The values in the table are computed ones: the minimum direct gaps of 7 crystals of three elements, from revPBE runs in GPAW. Before these calculations, the structures had already been relaxed with PBE. The mean atomic mass is included for reference and is simply worked out from the formula of each crystal.

```
crystal  structure  minimum direct gap (eV)  mean atomic mass (u)
Y2CdSe4     spinel                     0.70                 86.59
Sc2BiN3       Immm                     1.14                 56.82
Ta3B3N8         Pm                     1.43                 49.10
ZnGeN2      Pna2_1                     1.72                 41.51
ZrTiO4    P2_12_12                     2.58                 33.85
HfTiO4          Pc                     2.95                 48.39
CdSnF6         R-3                     4.01                 43.14
```

Among these crystals, Y2CdSe4 has the smallest minimum direct gap, 0.70 eV, while CdSnF6 has the largest minimum direct gap, 4.01 eV. Crystals with a larger minimum direct gap tend to have a lower mean atomic mass, though this is not a strict rule. An example that breaks the trend is HfTiO4, which has a larger minimum direct gap than ZnGeN2 (2.95 eV and 1.72 eV) but a mean atomic mass that is higher (48.39 u and 41.51 u). Averaged over the 3 crystals that contain nitrogen, the minimum direct gap is 1.43 eV. For the remaining crystals the average is 2.56 eV.